## Computed mean nearest-neighbour distance, density and formation energy of crystals that contain aluminium

Calculated mean nearest-neighbour distance, density and formation energy are given here for 13 crystals that contain aluminium. The method is PBE+D3(BJ), and the program is VASP 6.6.1. The mean atomic mass is taken from the formula, not from the calculations.

| crystal | structure | mean nearest-neighbour distance (Å) | density (g/cm³) | formation energy (eV/atom) | mean atomic mass (u) |
|---|---|---|---|---|---|
| AlB7P2N6 | Pm | 1.59 | 2.199 | -0.64 | 16 |
| Al2B4P3N3 | Cm | 1.64 | 2.523 | -0.34 | 19 |
| Al3B5P4N4 | Cm | 1.71 | 2.799 | -0.37 | 20 |
| LiAlBrN | R3m | 2.03 | 3.029 | -0.31 | 32 |
| AlGa2B3P3N3 | P-62m | 1.83 | 3.161 | -0.20 | 28 |
| AlInPCl | R3m | 2.57 | 3.797 | -0.55 | 52 |
| Al2B3As3N8 | Pmm2 | 1.63 | 3.821 | -0.12 | 26 |
| AlGaAsN | P-6m2 | 2.14 | 3.879 | 0.45 | 46 |
| Al2In3B3N8 | Pmm2 | 1.68 | 4.252 | -0.18 | 34 |
| AlB2As3 | P-6m2 | 2.09 | 4.304 | 0.29 | 46 |
| Al3B5As8 | Pm | 2.11 | 4.451 | 0.19 | 46 |
| AlBSb2 | P-3m1 | 2.29 | 5.337 | 0.37 | 70 |
| AlGa2B3As6 | P3m1 | 2.24 | 5.520 | 0.17 | 54 |

The table shows a tendency. As the mean nearest-neighbour distance grows, the mean atomic mass mostly grows as well. One exception is AlGa2B3P3N3. Its mean nearest-neighbour distance of 1.83 Å exceeds the 1.68 Å of Al2In3B3N8. Its mean atomic mass, 28 u, is nevertheless lower than the 34 u of Al2In3B3N8. Of the crystals in the table, AlInPCl has the largest mean nearest-neighbour distance, at 2.57 Å. The smallest mean nearest-neighbour distance belongs to AlB7P2N6, at 1.59 Å. Not every crystal listed here is known to be makeable. Some exist only as calculated structures.